The band gaps of 18 crystals that contain magnesium follow. They were calculated with GPAW, using GLLB-SC. Before these calculations, the structures were relaxed with PBE. Unlike the other columns, the mean atomic mass follows from the formula.

```
crystal,structure,band gap (eV),mean atomic mass (u)
MgZnF4,I4_1/amd,8.00,27.61
MgAlGaO4,Imma,6.63,26.43
Mg3ZnO4,Cmmm,5.77,25.29
MgSeO4,Cmcm,5.65,27.88
MgTiO3,I4/mcm,4.21,24.03
MgZnO2,C2/m,3.99,30.42
Mg3CdTe4,P-43m,3.12,86.97
MgZnO2,P4/mmm,3.06,30.42
MgZn7O8,Pm,2.65,38.12
NaMgAs,P4/nmm,2.61,40.74
MgCdTe2,P-4m2,2.52,97.98
BaMg2P2,P-3m1,2.50,49.58
MgCd2Se2S,Imm2,2.48,73.19
BaMg2As2,P-3m1,2.33,67.16
Mg2ZnHgTe4,I-4,2.17,103.12
MgCdTeS,P3m1,1.53,74.09
BaMg2Bi2,P-3m1,1.33,120.78
Mg4SiGe,R-3m,0.58,32.99
```

- There is a negative tendency. Where the mean atomic mass is higher, the band gap is mostly smaller.
- Compare Mg3CdTe4 and Mg4SiGe. The mean atomic mass of Mg3CdTe4 is higher: 86.97 u against 32.99 u. But its band gap is larger: 3.12 eV against 0.58 eV.
- The largest band gap belongs to MgZnF4, at 8.00 eV. The smallest band gap belongs to Mg4SiGe, at 0.58 eV.
- Split the table. The 7 crystals that contain oxygen average 4.57 eV in band gap. The others average 2.65 eV.